The table below lists the shear modulus, elastic constant C44, Debye temperature and Poisson's ratio of 11 crystals that contain tungsten, all calculated with PET-OMat-S in UPET.

```
crystal	structure	shear modulus (GPa)	C44 (GPa)	elastic Debye temperature (K)	Poisson's ratio
Ta3W	P4/mmm	40.29	37.47	199	0.408
TaNi6W	P-6m2	93.62	75.03	401	0.325
W5Mo2N7	P-6m2	133.33	89.29	475	0.333
TiAgRuW	P4mm	59.62	91.50	303	0.321
TiAlWMo	P4mm	78.45	97.94	385	0.303
NbReW2	P4mm	128.70	120.76	367	0.298
Co2W	cubic Laves	119.71	126.05	425	0.280
Ta2Nb2CrWN6	P-6	124.56	133.67	506	0.304
W5Mo3	R32	116.03	150.41	361	0.306
Co7W	Fm-3m	104.20	155.98	455	0.265
ZrTa2Nb2WN6	P-6	157.93	172.16	560	0.263
```

The Poisson's ratio spans from 0.263 for ZrTa2Nb2WN6 up to 0.408 for Ta3W. As a rule, though not a strict one, the crystals with a higher elastic constant C44 are those with a lower Poisson's ratio. The tendency does not always hold. For W5Mo3 the elastic constant C44 is 150.41 GPa, for NbReW2 it is 120.76 GPa. The Poisson's ratio of W5Mo3 is 0.306, which is higher than the 0.298 of NbReW2.